For 6 crystals that contain indium, the band gaps were obtained from LDA calculations in GPAW 26.7.0 and are collected in the following table. The crystal structures had been relaxed beforehand with PBEsol. The mean atomic mass is included for reference and is derived from the chemical formula rather than from the calculations.

| crystal | band gap (eV) | mean atomic mass (u) |
|---|---|---|
| Mg2Ga3InO8 (R-3m) | 2.579 | 35.76 |
| Al3InP4 (P-43m) | 1.674 | 39.96 |
| Al2In3As5 (Imm2) | 0.294 | 77.30 |
| GaIn2Sb3 (I-4m2) | 0.000 | 110.77 |
| GaIn3Se4 (I422) | 0.000 | 91.26 |
| In3P2N (P3m1) | 0.000 | 70.07 |

On the whole, crystals with a larger band gap are found to have a lower mean atomic mass. Contrary to this tendency, Al2In3As5 has a larger band gap than In3P2N (0.294 eV against 0.000 eV), while its mean atomic mass is higher (77.30 u against 70.07 u).